This page gives calculated density and lattice parameter a for 9 crystals of space group P4/mmm that contain sulfur. The calculations were done in GPAW 26.7.0 at the PBEsol level. The mean atomic mass in the table comes straight from the formula, not from the calculations.

| crystal | mean atomic mass (u) | density (g/cm³) | a (Å) |
|---|---|---|---|
| CaHf2W2S6 | 87.0 | 7.58 | 4.798 |
| Cd2SeS | 84.0 | 6.67 | 3.895 |
| PbSnS2 | 97.5 | 6.57 | 4.116 |
| GeSnTeS | 87.8 | 5.76 | 4.188 |
| RbLaHf2S6 | 77.4 | 5.41 | 4.921 |
| ReWS6 | 70.3 | 4.75 | 4.620 |
| RbLaZr2S6 | 59.9 | 4.13 | 4.943 |
| RbLaTi2S6 | 51.2 | 4.04 | 4.746 |
| WTeS6 | 63.0 | 3.66 | 4.817 |

On the whole, the density and the mean atomic mass go up together: a higher density tends to come with a higher mean atomic mass. CaHf2W2S6 and PbSnS2 do not follow this. The density of CaHf2W2S6 is higher (7.58 g/cm³ versus 6.57 g/cm³), but its mean atomic mass of 87.0 u is lower than the 97.5 u of PbSnS2.

Although the atoms in PbSnS2 are heavier than those in CaHf2W2S6, PbSnS2 is less dense because each atom takes up more space: 24.7 Å³ compared with 19.1 Å³. If we split the table, the 3 crystals that contain lanthanum average 4.53 g/cm³ in density, and the remaining ones 5.83 g/cm³.